For each of 9 crystals that contain selenium, the workflow calculated the density, formation energy and band gap with AM05, using VASP 6.6.1. The results are collected in the following table.

| crystal | structure | density (g/cm³) | formation energy (eV/atom) | band gap (eV) |
|---|---|---|---|---|
| Y2MgSe4 | spinel | 4.4 | -1.68 | 1.273 |
| K2VAgSe4 | Fddd | 3.9 | -0.82 | 0.983 |
| MgCd2Se2S | Imm2 | 4.6 | -0.80 | 1.281 |
| TaNbSe8 | P422 | 6.8 | -0.55 | 0.000 |
| VCu3Se2S2 | Cmm2 | 4.8 | -0.53 | 0.875 |
| GaTlSeS | R3m | 7.1 | -0.42 | 0.000 |
| Ta3VSe10 | Amm2 | 5.2 | -0.29 | 0.198 |
| NbAsSe4 | Cmmm | 5.5 | -0.23 | 0.000 |
| Hg4Te3Se | R3m | 7.8 | -0.18 | 0.000 |

As a broad tendency, the crystals with a higher density are the ones with a smaller band gap, though not in every case. Not every pair fits the tendency. The density of MgCd2Se2S (4.6 g/cm³) is higher than that of K2VAgSe4 (3.9 g/cm³), but the band gap of MgCd2Se2S, 1.281 eV, is larger than the 0.983 eV found for K2VAgSe4.